Calculations with HSE03 in the unnamed code supply the band gaps of 11 crystals that contain oxygen, which the following table sets side by side. The structures come from an earlier relaxation with PBE. One column, the mean atomic mass, stands apart: the formula determines it, not the calculations.

```
crystal	band gap (eV)	mean atomic mass (u)
KLaTa2O6 (P4/mmm)	0.000	63.59
SrCaTi2O6 (Pmm2)	3.341	31.94
K2TaSbO6 (P4/mmm)	1.580	47.69
Sr4Ti3O10 (I4/mmm)	3.042	38.47
Ba2Ti3PbO9 (P3m1)	3.612	51.30
AlCo4SiO8 (F-43m)	0.000	29.91
LuTaO4 (P2/c)	5.693	69.99
Sr2ZrTiO6 (Pmm2)	3.842	41.03
Au2O3 (Fdd2)	2.182	88.39
Sr2TiSnO6 (Pmm2)	3.704	43.78
K2TaVO6 (P4/mmm)	0.751	40.61
```

Split the table in two: 3 crystals contain potassium and average a band gap of 0.777 eV, and the remaining ones average 3.177 eV. This set of crystals reveals no clear connection between the band gap and the mean atomic mass. Some of these crystals exist only on paper, and calculations of this kind do not reveal which of them can be made.